For 8 crystals that contain selenium we calculated the longitudinal speed of sound, volume per atom and Young's modulus with PBEsol, using VASP. The results are collected in the table below.

```
crystal      structure  longitudinal speed of sound (km/s)  volume per atom (Å³)  Young's modulus (GPa)
CsRbMgSe2        P-4m2                                3.11                  34.5                  25.58
Ag2HgSnSe4       I-42m                                3.33                  27.4                  36.74
Pb3SeS2           Immm                                3.54                  26.6                  80.07
ZnCd3Te2SeS         Cm                                3.62                  28.6                  45.46
NaAl2AgSe4         I-4                                3.90                  25.1                  33.97
ZnCd4Se2S3        Imm2                                4.06                  24.8                  51.04
Zn3CdSe2S2        Cmm2                                4.54                  22.1                  69.87
Sr2SeO          P4/mmm                                4.81                  24.3                  92.48
```

In most rows, a larger volume per atom is paired with a lower longitudinal speed of sound. Treat this as a tendency, not a rule. A counterexample: ZnCd3Te2SeS (volume per atom 28.6 Å³, longitudinal speed of sound 3.62 km/s) and Ag2HgSnSe4 (volume per atom 27.4 Å³, longitudinal speed of sound 3.33 km/s). The volume per atom of ZnCd3Te2SeS is larger, yet its longitudinal speed of sound is higher. The largest volume per atom in the table belongs to CsRbMgSe2, and the smallest volume per atom belongs to Zn3CdSe2S2.